### Maximum shift of a host atom, outward shift of the neighbours and defect formation energy of point defects in crystals that contain nitrogen

Listed here are 18 point defects in crystals that contain nitrogen together with their maximum shift of a host atom, outward shift of the neighbours and defect formation energy, which were obtained from SevenNet-0 calculations in SevenNet 0.13.0.

```
crystal,crystal structure,defect,max. shift of a host atom (Å),mean outward shift of neighbours (Å),defect formation energy (eV)
Si3Ge3N8,Pm,"Ge vacancy (site 3 of 3), cell of 27 atoms",0.14,0.09,8.78
Sn3N4,Fd-3m,"Sn vacancy (6-fold site), cell of 27 atoms",0.13,0.10,7.31
Sc5InN6,P-3m1,"In-on-Sc antisite (site 3 of 3), cell of 36 atoms",0.05,0.05,4.18
Y2Sc3N5,C2/m,"N vacancy (next to 3 Sc and 3 Y), cell of 29 atoms",0.20,0.13,3.84
YScN2,C2/m,"N vacancy (next to 2 Sc and 4 Y), cell of 23 atoms",0.18,0.09,3.77
TaN,WC type,"N vacancy, −2.4% biaxial strain in the (0001) plane, cell of 35 atoms",0.02,0.01,3.26
Fe3N,P6_322,"Fe-on-N antisite, cell of 24 atoms",0.28,0.23,3.25
HfTiN2,Cm,"Ti vacancy (site 1 of 3), cell of 23 atoms",0.10,0.09,3.13
Zr3HfNbN5,Cm,"N vacancy (next to 1 Hf and 5 Zr), cell of 29 atoms",0.09,-0.03,3.10
AlInB4N6,Cm,"B vacancy (site 2 of 4), cell of 35 atoms",0.80,0.27,2.98
Zr3TiNb2N6,Cm,"Zr vacancy (site 3 of 3), cell of 23 atoms",0.10,0.06,2.56
HfNb2CN2,P-3m1,"Nb-on-Hf antisite, cell of 24 atoms",0.07,0.04,2.12
MoN,P6_3mc,"N vacancy (site 2 of 2), cell of 31 atoms",0.07,0.00,1.51
ScInN2,R-3m,"In vacancy, cell of 31 atoms",0.13,0.12,1.38
WMo3N4,P-3m1,"N vacancy (next to 3 Mo and 3 W), cell of 31 atoms",0.07,0.01,1.23
ZrHf2CN2,P-3m1,"Zr-on-Hf antisite, cell of 24 atoms",0.03,0.02,0.19
ZrTiNO,R3m,"Ti-on-Zr antisite, cell of 28 atoms",0.13,-0.08,-0.35
Ti4CN3,P4/mmm,"N-on-C antisite, cell of 32 atoms",0.01,0.00,-1.72
```

Crystals with a larger maximum shift of a host atom tend to have a larger outward shift of the neighbours as well. This does not hold for the Ti-on-Zr antisite in ZrTiNO compared with the In-on-Sc antisite in Sc5InN6. With a larger maximum shift of a host atom, 0.13 Å versus 0.05 Å, the Ti-on-Zr antisite in ZrTiNO nonetheless has a smaller outward shift of the neighbours, −0.08 Å versus 0.05 Å. The smallest outward shift of the neighbours is found for the Ti-on-Zr antisite in ZrTiNO (−0.08 Å), the largest outward shift of the neighbours for the B vacancy in AlInB4N6 (0.27 Å). Splitting the table into the 3 crystals that contain indium and the rest gives mean values of outward shift of the neighbours of 0.15 Å and 0.05 Å, respectively.

Defect energies are for neutral defects, with atoms exchanged with the pure elements.